For 13 point defects in crystals that contain phosphorus, the change in volume per atom and distance to the site's neighbours were calculated with PET-OMat-S using UPET, and the results are collected in the following table.

| crystal | crystal structure | defect | change in volume (%) | mean distance to neighbours (Å) |
|---|---|---|---|---|
| In2SbP | R3m | 25% C | -6.09 | 2.2870 |
| AlInSbP | R3m | 25% Be | -3.62 | 2.3938 |
| GaP | wurtzite | C-doped, cell of 36 atoms | -2.64 | 2.0518 |
| AlGaInP3 | P3m1 | Ge-doped, cell of 24 atoms | -2.10 | 2.3754 |
| GaInAsP | Pmm2 | Si-doped, cell of 32 atoms | 0.44 | 2.4963 |
| LaCo2P2 | I4/mmm | 25% Ni | 0.50 | 2.2460 |
| TaNbAsP | Imm2 | 20% Si | 0.60 | 2.5947 |
| NiSi3P4 | I-42m | Ga-doped, cell of 32 atoms | 0.85 | 2.3611 |
| AlP | I-4m2 | Pb-doped, −2% biaxial strain in the (001) plane, cell of 32 atoms | 1.05 | 2.5953 |
| GaAlP2 | R3m | Hg-doped, cell of 32 atoms | 1.41 | 2.5189 |
| KMnP | P4/nmm | 12.5% Rb, −1.5% biaxial strain in the (001) plane | 1.47 | 3.3826 |
| Al7As4P3 | C2 | Mg-doped, cell of 28 atoms | 1.48 | 2.5640 |
| Al2GaAsP2 | I-4m2 | 10% Pb | 2.34 | 2.6810 |

With 2.34 %, Al2GaAsP2 with 10% Pb shows the largest change in volume per atom of the set, whereas In2SbP with 25% C, at -6.09 %, shows the smallest change in volume per atom. In most cases, a crystal with a larger distance to the site's neighbours also has a larger change in volume per atom. AlInSbP with 25% Be and LaCo2P2 with 25% Ni run against this tendency: the distance to the site's neighbours of AlInSbP with 25% Be is larger (2.3938 Å against 2.2460 Å), yet its change in volume per atom is smaller (-3.62 % against 0.50 %). Further, the change in volume per atom of Si-doped GaInAsP (0.44 %) is smaller than that of Ga-doped NiSi3P4 (0.85 %), even though Si-doped GaInAsP has the larger distance to the site's neighbours of the two, with 2.4963 Å against 2.3611 Å.